Films that contain zirconium: calculated ionisation energy, minimum direct gap and surface energy

For 14 films that contain zirconium, the ionisation energy, minimum direct gap and surface energy were calculated with PBEsol in VASP. The results are given in the following table.

| crystal | crystal structure | film | ionisation energy (eV) | minimum direct gap (eV) | surface energy (J/m²) |
|---|---|---|---|---|---|
| BaZrS3(11-20) | P3m1 | 8.9 Å | 4.4 | 1.7 | 0.224 |
| ZrHfSe4(100) | I-4m2 | 10.5 Å | 5.8 | 0.7 | 0.302 |
| CaZrS3(010) | Pnma | 3.7 Å | 6.2 | 2.2 | 0.453 |
| ZrSe2(100) | P2_1/c | 19.2 Å | 5.5 | 0.2 | 0.510 |
| ZrHfS4(010) | P2_1/c | 12.5 Å | 6.4 | 0.9 | 0.540 |
| Zr4As4C(100) | I4/mmm | 4.6 Å | 4.4 | 0.6 | 0.682 |
| ZrGeO4(100) | Cmmm | 6.5 Å | 8.0 | 1.7 | 0.722 |
| ZrTiO4(100) | C2/m | 12.1 Å | 7.4 | 3.1 | 0.833 |
| CaSc2ZrO6(010) | P2_1/c | 7.7 Å | 6.2 | 3.8 | 0.881 |
| ZrTiPb2O6(010) | Amm2 | 4.0 Å | 5.0 | 1.4 | 1.106 |
| SrZrO3(001) | Pnma | 5.8 Å | 5.4 | 3.4 | 1.138 |
| ZrZnO3(11-20) | R3c | 5.3 Å | 6.6 | 3.0 | 1.283 |
| ZrHfO4(010) | Pc | 10.5 Å | 7.2 | 3.9 | 1.488 |
| ZrO2(001) | P4_2/mnm | 6.5 Å | 6.5 | 4.0 | 1.515 |

The largest minimum direct gap in the table belongs to ZrO2(001) (4.0 eV). The smallest belongs to ZrSe2(100) (0.2 eV). In general, crystals with a larger minimum direct gap also have a higher surface energy, although the relation is not strict. One exception is BaZrS3(11-20), compared with Zr4As4C(100). Although the minimum direct gap of BaZrS3(11-20) is larger (1.7 eV against 0.6 eV), its surface energy (0.224 J/m²) is lower than that of Zr4As4C(100) (0.682 J/m²). A mean minimum direct gap of 3.0 eV is obtained for the 8 crystals that contain oxygen, against 1.1 eV for all others.